### Calculated elastic constant C33, band gap and elastic constant C13 for crystals of four elements

We start from 11 crystals of four elements. For each of them the table gives the elastic constant C33, band gap and elastic constant C13, calculated at the PBEsol level with VASP.

```
crystal,structure,C33 (GPa),band gap (eV),C13 (GPa)
Hf2WCN2,P3m1,776,0.00,111.4
ScTaSi2O8,I-4m2,492,3.66,153.5
BaNaZr2O6,P4/mmm,322,0.00,68.0
Zr3Al3Cu2Pd,P-62m,202,0.00,107.8
Al7Sb2As2P3,R3m,139,0.24,37.7
Ga4Sb2AsP,P3m1,136,0.00,27.2
BaLi2Ta2O7,I4/mmm,96,2.15,64.7
Cd3TeSeS,P3m1,81,0.00,35.3
GaInBiAs,P-4m2,69,0.00,37.2
CaZnTeSe,P3m1,54,1.43,33.6
Ti2SnPbO6,P4mm,47,0.82,66.0
```

Compare the elastic constant C33 with the elastic constant C13: where one is higher, the other is usually higher too. A counterexample is found in Ga4Sb2AsP and Ti2SnPbO6: 136 GPa against 47 GPa in elastic constant C33, so Ga4Sb2AsP has the higher elastic constant C33, but 27.2 GPa against 66.0 GPa in elastic constant C13, so its elastic constant C13 is lower. The elastic constant C33 is highest for Hf2WCN2, at 776 GPa, and lowest for Ti2SnPbO6, at 47 GPa.